### Results for films that contain nitrogen: density of states near the Fermi level, surface energy and mean nearest-neighbour distance

We report the calculated density of states near the Fermi level, surface energy and mean nearest-neighbour distance of 7 films that contain nitrogen. All values come from PBE runs in the unnamed code.

```
crystal         crystal structure    film  DOS within 0.2 eV of the Fermi level (states/eV per atom)  surface energy (J/m²)  mean nearest-neighbour distance (Å)
Hf3TiC2N2(110)               P4mm  11.4 Å                                                       0.24                    1.4                               2.1677
HfNbCN(11-20)                 R3m   4.8 Å                                                       0.47                    2.9                               2.1591
WMoN(110)                    P2/m   7.4 Å                                                       0.65                    2.2                               2.0995
HfN(001)                rock salt  13.6 Å                                                       0.29                    1.4                               2.2217
ZrNbN2(11-20)               P-6m2   4.6 Å                                                       0.79                    2.3                               2.0469
Sc2VN3(10-10)               P-3m1   5.3 Å                                                       0.59                    2.2                               1.9965
TaN(11-20)                WC type   7.4 Å                                                       0.54                    3.1                               2.1503
```

In most cases, the density of states near the Fermi level is lower where the mean nearest-neighbour distance is larger. The trend does not hold for WMoN(110) and Sc2VN3(10-10). Although the mean nearest-neighbour distance of WMoN(110) is larger (2.0995 Å versus 1.9965 Å), its density of states near the Fermi level, 0.65 states/eV per atom, is higher than that of Sc2VN3(10-10), 0.59 states/eV per atom. Crystals that contain hafnium, 3 in number, average 0.33 states/eV per atom in density of states near the Fermi level, while the rest average 0.64 states/eV per atom.